Listed below are elastic constant C13 and heat capacity at 300 K of 10 crystals of space group P3m1. All values were calculated with PBEsol using VASP.

| crystal | C13 (GPa) | isobaric heat capacity at 300 K (J/(K·mol of atoms)) |
|---|---|---|
| Ga2SbP | 28 | 23.20 |
| MgZn2TeSe2 | 33 | 23.68 |
| Si2Sn | 35 | 21.77 |
| In3P2N | 50 | 22.12 |
| In2PN | 57 | 21.79 |
| AlBPN | 60 | 15.61 |
| Al2GaN3 | 84 | 16.16 |
| AlIn2N3 | 88 | 18.54 |
| ScAlGaN3 | 94 | 18.91 |
| ZrSiC2 | 132 | 17.17 |

As a rule, though not in every case, the crystals with a higher elastic constant C13 have a lower heat capacity at 300 K. An exception is ScAlGaN3. Its elastic constant C13, 94 GPa, is higher than that of AlBPN, 60 GPa, but its heat capacity at 300 K, 18.91 J/(K·mol of atoms), is higher than the 15.61 J/(K·mol of atoms) of AlBPN. Elastic constant C13 ranges from 28 GPa for Ga2SbP to 132 GPa for ZrSiC2.